For 18 crystals of space group Amm2, the volumes per atom given here were computed at the SevenNet-0 level using SevenNet. The mean atomic mass is not a calculated result but follows directly from the chemical formula.

```
crystal        volume per atom (Å³)  mean atomic mass (u)
KMg3ZnAsO3                     18.6                    33
KZr2AlO6                       19.0                    34
KZr2FeO6                       14.7                    37
BaSrZn2O4                      15.3                    52
Cr2WB3                          9.2                    53
Nb3Ru2C2N3                     10.7                    55
Ba4ZrHfTi2O12                  14.4                    55
Sc3BiSe2O4                     16.1                    57
Ba2HfTiO6                      14.3                    60
Al4Co2NiPt                     12.6                    60
ZrTiPb2O6                      14.4                    65
Fe5Co2NiPd2                    12.5                    67
Al2InBSb3P                     25.5                    72
CoNiCu4Sn2                     13.8                    76
La2Pd4AsP3                     18.4                    87
Gd2SiGe                        23.1                   104
Y2Re4SiGeC2                    16.0                   105
ZrHf3N2                        15.8                   109
```

The volume per atom is largest for Al2InBSb3P and smallest for Cr2WB3, with values of 25.5 Å³ and 9.2 Å³ respectively. Within this table, knowing the volume per atom of a crystal gives little indication of its mean atomic mass. With volumes per atom of 16.1 Å³ and 15.8 Å³, Sc3BiSe2O4 and ZrHf3N2 are nearly alike in this respect, but their mean atomic masses, 57 u and 109 u, are clearly apart.